**Results for point defects in crystals that contain tellurium: defect formation energy, outward shift of the neighbours and maximum shift of a host atom**

For 9 point defects in crystals that contain tellurium, the defect formation energy, outward shift of the neighbours and maximum shift of a host atom were calculated with r2SCAN+rVV10 using the unnamed plane-wave code, and the results are given below.

| crystal | crystal structure | defect | defect formation energy (eV) | mean outward shift of neighbours (Å) | max. shift of a host atom (Å) |
|---|---|---|---|---|---|
| GaInTeSe | – | In vacancy, sheet, cell of 35 atoms | 2.55 | −0.83 | 1.52 |
| CuAgHgSnTe4 | I-4 | Sn vacancy, cell of 31 atoms | 2.23 | −0.36 | 0.41 |
| Ge2Sb4Te7Se | Cm | Te vacancy (site 5 of 7), cell of 27 atoms | 1.50 | −0.17 | 0.38 |
| W4Te7Se | Cm | W vacancy (site 2 of 4), cell of 23 atoms | 2.56 | −0.05 | 0.38 |
| GeBiSbTe4 | R3m | Te-on-Bi antisite, cell of 28 atoms | 1.29 | 0.02 | 0.24 |
| W3MoTe4Se4 | Pm | Te vacancy (site 1 of 4), cell of 23 atoms | 2.88 | −0.06 | 0.13 |
| In4TeSeS2 | P3m1 | In-on-S antisite (site 1 of 2), cell of 32 atoms | 3.10 | 0.04 | 0.11 |
| Mo2TeS3 | P3m1 | S vacancy (site 2 of 3), cell of 23 atoms | 3.62 | −0.01 | 0.08 |
| GeSb4Te7 | P-3m1 | Te-on-Sb antisite (site 2 of 2), cell of 36 atoms | 1.13 | 0.02 | 0.05 |

A larger maximum shift of a host atom generally went together with a smaller outward shift of the neighbours. The Te-on-Bi antisite in GeBiSbTe4 and the S vacancy in Mo2TeS3 did not follow this tendency. The Te-on-Bi antisite in GeBiSbTe4 had the larger maximum shift of a host atom of the two (0.24 Å against 0.08 Å), but its outward shift of the neighbours of 0.02 Å was larger than the −0.01 Å of the S vacancy in Mo2TeS3. The pure elements served as the reservoir for exchanged atoms, and the defects were neutral.